We consider 11 crystals of space group Fm-3m. For each of them, maximum atomic spin moment and density of states near the Fermi level were calculated with PBEsol, using ABINIT.

| crystal | max. spin moment of an atom (μB) | DOS within 0.2 eV of the Fermi level (states/eV per atom) |
|---|---|---|
| Ni3Pd | 0.6 | 1.607 |
| AlFe3 | 2.4 | 0.885 |
| Fe3Sn | 2.6 | 0.845 |
| GaFe3 | 2.4 | 0.812 |
| K2OsBr6 | 1.3 | 0.525 |
| BaSrRu2O6 | 1.0 | 0.522 |
| Ag6Mo | 2.3 | 0.503 |
| Cs2LiMnF6 | 3.6 | 0.474 |
| Ba2CoWO6 | 2.6 | 0.463 |
| K2LiMnF6 | 3.6 | 0.439 |
| Ba2FeMoO6 | 3.7 | 0.184 |

The maximum atomic spin moment and the density of states near the Fermi level are roughly opposed here. A larger maximum atomic spin moment generally comes with a lower density of states near the Fermi level. AlFe3 and BaSrRu2O6 run against this tendency. Although AlFe3 has the larger maximum atomic spin moment (2.4 μB, compared with 1.0 μB for BaSrRu2O6), its density of states near the Fermi level of 0.885 states/eV per atom is higher than the 0.522 states/eV per atom of BaSrRu2O6. The maximum atomic spin moment ranges from 0.6 μB for Ni3Pd to 3.7 μB for Ba2FeMoO6. So Ba2FeMoO6 has the largest value, and Ni3Pd has the smallest.